### Maximum atomic spin moment, change in volume per atom, distance to the site's neighbours and maximum gap near the Fermi level in a set of point defects in crystals that contain oxygen

Below are the maximum atomic spin moment, change in volume per atom, distance to the site's neighbours and maximum gap near the Fermi level of 11 point defects in crystals that contain oxygen. They were calculated with PBE. The program was VASP.

| crystal | crystal structure | defect | max. spin moment of an atom (μB) | change in volume (%) | mean distance to neighbours (Å) | max. gap near the Fermi level (eV) |
|---|---|---|---|---|---|---|
| Cu2O | Pn-3m | Co-doped, cell of 24 atoms | 1.875 | -0.149 | 1.84 | 0.24 |
| ZnCr2O4 | I4_1/amd | H-doped, cell of 28 atoms | 3.030 | -0.702 | 1.98 | 0.42 |
| BiFeO3 | R3c | Mn-doped, cell of 30 atoms | 3.716 | -0.258 | 2.01 | 0.45 |
| CeO2 | fluorite | 6.25% N | 0.415 | 0.483 | 2.38 | 1.37 |
| MgZnO2 | Pmmn | 25% Na | 0.152 | 2.241 | 2.28 | 1.93 |
| MgZnW2O8 | P2 | N-doped, cell of 24 atoms | 0.462 | 0.894 | 1.87 | 2.22 |
| Li8S3O | Pm-3m | P-doped, cell of 48 atoms | 0.275 | 4.222 | 2.51 | 2.43 |
| Si2N2O | Cmc2_1 | Se-doped, cell of 30 atoms | 0.230 | 3.409 | 2.35 | 2.52 |
| ScAl2InO6 | R3 | Cd-doped, cell of 40 atoms | 0.084 | 4.899 | 2.24 | 2.97 |
| Li2TaNbO6 | R3 | Sn-doped, cell of 40 atoms | 0.090 | 0.817 | 2.08 | 3.45 |
| SiO2 | P6_322 | B-doped, cell of 36 atoms | 0.194 | -3.610 | 1.46 | 5.19 |

No crystal in the table has a maximum gap near the Fermi level above that of B-doped SiO2, which is 5.19 eV. None has a maximum gap near the Fermi level below that of Co-doped Cu2O, which is 0.24 eV. Crystals with a larger maximum gap near the Fermi level mostly have a smaller maximum atomic spin moment. Mn-doped BiFeO3 and Co-doped Cu2O go against this tendency. The maximum gap near the Fermi level of Mn-doped BiFeO3 is larger, at 0.45 eV against 0.24 eV. Yet its maximum atomic spin moment is larger, at 3.716 μB against 1.875 μB.